## Data brief: Sommerfeld coefficient, quasiparticle mass enhancement and maximum instantaneous d-shell moment of crystals that contain nickel

Using PBEsol+DMFT in w2dynamics, the Sommerfeld coefficient, quasiparticle mass enhancement and maximum instantaneous d-shell moment were calculated for 6 crystals that contain nickel, and the results are tabulated below. Each structure had first been relaxed with r2SCAN+rVV10. The DMFT results are for the paramagnetic state at 600 K. Mean atomic masses are taken from the formulae, not from the calculations.

```
crystal  structure  Sommerfeld coefficient γ (mJ/(K²·mol of atoms))  mean atomic mass (u)  mass enhancement  max. instantaneous moment of a d shell (μB)
NiO2      fluorite                                             2.68                  30.2             1.558                                         1.55
NiSe2         Pbca                                             2.38                  72.2             1.433                                         1.08
NiSe2         Pa-3                                             2.41                  72.2             1.426                                         1.08
NiSe2     P6_3/mmc                                             1.62                  72.2             1.208                                         1.06
NiO2      I4_1/amd                                             0.40                  30.2             1.199                                         1.26
NiSe2    CdI2 type                                             1.15                  72.2             1.147                                         1.08
```

The largest quasiparticle mass enhancement belongs to NiO2 (fluorite) and the smallest quasiparticle mass enhancement to NiSe2 (CdI2 type). On the whole, the Sommerfeld coefficient rises with the quasiparticle mass enhancement. NiSe2 (Pbca) and NiSe2 (Pa-3) run against this: NiSe2 (Pbca) has the larger quasiparticle mass enhancement (1.433 against 1.426), yet its Sommerfeld coefficient is smaller, 2.38 mJ/(K²·mol of atoms) against 2.41 mJ/(K²·mol of atoms). NiSe2 (P6_3/mmc) (1.208) and NiO2 (I4_1/amd) (1.199) differ little in quasiparticle mass enhancement. Their Sommerfeld coefficient, however, is 1.62 mJ/(K²·mol of atoms) and 0.40 mJ/(K²·mol of atoms) respectively.